Here I collect 9 platinum-doped crystals and give their distance to the site's neighbours and change in volume per atom, each calculated with PET-OMAD-S using UPET 0.3.1.

| crystal | crystal structure | defect | mean distance to neighbours (Å) | change in volume (%) |
|---|---|---|---|---|
| Co2NiS4 | spinel | Pt-doped, cell of 28 atoms | 2.3494 | 2.28 |
| LuCu5 | F-43m | Pt-doped, cell of 24 atoms | 2.5301 | 1.60 |
| CuH | wurtzite | Pt-doped, cell of 36 atoms | 1.7774 | 1.18 |
| GaNiPdAs | Pmn2_1 | Pt-doped, cell of 32 atoms | 2.6698 | 0.19 |
| VIr | P4/mmm | Pt-doped, cell of 32 atoms | 2.6923 | 0.16 |
| NiPdSi2 | P2_1/m | Pt-doped, cell of 32 atoms | 2.6076 | 0.14 |
| AgAuPd2 | P2/m | Pt-doped, cell of 32 atoms | 2.8019 | 0.06 |
| Ti2ZnPd | P4/mmm | Pt-doped, −1% biaxial strain in the (001) plane, cell of 32 atoms | 2.8914 | -0.03 |
| Ag | fcc | Pt-doped, cell of 27 atoms | 2.8483 | -0.49 |

Of all the crystals here, Pt-doped Ti2ZnPd has the largest distance to the site's neighbours (2.8914 Å), while Pt-doped CuH has the smallest (1.7774 Å). Crystals with a larger distance to the site's neighbours mostly have a smaller change in volume per atom. The tendency does not hold for Pt-doped Co2NiS4 and Pt-doped CuH. The distance to the site's neighbours of Pt-doped Co2NiS4 is 2.3494 Å and that of Pt-doped CuH is 1.7774 Å, but the change in volume per atom of Pt-doped Co2NiS4, 2.28 %, is larger than the 1.18 % of Pt-doped CuH.